Each row holds one of 10 films that contain cobalt. The columns give net spin moment per atom, work function and density of states near the Fermi level. The values come from calculations with PBE in SIESTA. Relaxation of the structures was done separately, with PBEsol.

```
crystal       crystal structure                    film  net moment per atom (μB)  work function (eV)  DOS within 0.2 eV of the Fermi level (states/eV per atom)
TiCo2Sn(110)            Heusler                   6.4 Å                      0.04                4.03                                                        0.7
CoCu(11-20)             WC type                   8.6 Å                      0.83                4.15                                                        1.0
CoAg(11-20)                R-3m                   4.0 Å                      0.93                4.08                                                        1.0
FeCo2Ge(110)            Heusler                   6.0 Å                      1.26                4.54                                                        0.7
Co6Ir(100)                 C2/m                   8.2 Å                      1.52                4.33                                                        1.1
AlFe2Co(110)             P4/mmm                   7.7 Å                      1.55                4.40                                                        1.0
FeCoNi(110)                I4mm                   8.7 Å                      1.70                4.31                                                        1.1
FeCo4(100)                 C2/m                   7.1 Å                      1.90                4.20                                                        1.0
FeCo2(0001)               P-3m1                  12.1 Å                      1.95                4.85                                                        1.2
MnFeCo2(010)                  –  8 Å, Mn at the surface                      2.32                4.58                                                        0.9
```

At 4.85 eV, FeCo2(0001) has the largest work function in the table. At the other end stands TiCo2Sn(110), with 4.03 eV. The table shows a tendency. As the net spin moment per atom grows, the work function mostly grows as well.

The tendency fails for FeCo4(100) and FeCo2Ge(110). The net spin moment per atom is 1.90 μB for FeCo4(100) and 1.26 μB for FeCo2Ge(110). The work function is 4.20 eV for FeCo4(100) and 4.54 eV for FeCo2Ge(110), so that of FeCo4(100) is smaller. Crystals that contain iron number 6. Their work function averages 4.48 eV. The rest average 4.15 eV.